## The mean nearest-neighbour distance, formation energy and net spin moment per atom of crystals of space group Pmc2_1

The table lists the mean nearest-neighbour distance, formation energy and net spin moment per atom of 12 crystals of space group Pmc2_1, calculated with PBEsol in VASP.

```
crystal     mean nearest-neighbour distance (Å)  formation energy (eV/atom)  net moment per atom (μB)
ZrCoGe2                                    2.46                     -0.3774                      0.03
CdCoO2                                     2.00                     -0.7951                      0.77
Mn2SO3                                     1.95                     -1.3418                      1.00
LiMnSnO4                                   1.95                     -1.7860                      0.57
NbIr2MoSi2                                 2.44                     -0.7339                      0.07
MnFeH2O4                                   1.38                     -1.3753                      0.13
VCo4Si                                     2.33                     -0.3722                      0.18
MnCrAs2                                    2.36                     -0.2646                      0.75
TiVO4                                      1.82                     -2.7560                      0.16
Co4GeSn                                    2.41                     -0.0543                      0.43
CrFeB2                                     1.95                     -0.4728                      0.47
Fe2Co3Ni3                                  2.45                     -0.0381                      1.46
```

The mean nearest-neighbour distance ranges from 1.38 Å for MnFeH2O4 to 2.46 Å for ZrCoGe2. Crystals with a larger mean nearest-neighbour distance generally have a higher formation energy as well. One departure from the trend concerns ZrCoGe2 and Co4GeSn. The mean nearest-neighbour distance is 2.46 Å for ZrCoGe2 and 2.41 Å for Co4GeSn, while the formation energy is -0.3774 eV/atom and -0.0543 eV/atom respectively, so the formation energy of ZrCoGe2 is lower.